Calculated density of states near the Fermi level, surface energy and mean nearest-neighbour distance for films with (100) faces

Below, the density of states near the Fermi level, surface energy and mean nearest-neighbour distance are listed for 8 films with (100) faces. These values were obtained from calculations with PBEsol in VASP.

\begin{tabular}{lrrrrr}
\hline
crystal & crystal structure & film & DOS within 0.2 eV of the Fermi level (states/eV per atom) & surface energy (J/m²) & mean nearest-neighbour distance (Å) \\
\hline
CoReB(100) & Pnma & 8.3 Å & 0.85 & 3.809 & 2.12 \\
CoCu2(100) & I4/mmm & 4.9 Å & 0.77 & 2.088 & 2.33 \\
MnFeCo(100) & I4mm & 4.2 Å & 1.35 & 2.795 & 2.39 \\
Ni4Pd(100) & C2/m & 7.2 Å & 1.75 & 2.272 & 2.40 \\
Fe2Ni5(100) & C2/m & 10.0 Å & 1.13 & 2.638 & 2.41 \\
PdSn(100) & Pnma & 9.1 Å & 0.42 & 1.372 & 2.67 \\
ZrHfAl6(100) & I4mm & 8.0 Å & 0.50 & 1.870 & 2.81 \\
HgTe(100) & I-4m2 & 11.8 Å & 0.32 & 0.180 & 3.00 \\
\hline
\end{tabular}

The mean nearest-neighbour distance ranges from 2.12 Å for CoReB(100) to 3.00 Å for HgTe(100). Where the mean nearest-neighbour distance is larger, the surface energy is mostly lower. Against this tendency, Fe2Ni5(100) has a larger mean nearest-neighbour distance than CoCu2(100) (2.41 Å against 2.33 Å) and still a higher surface energy (2.638 J/m² against 2.088 J/m²).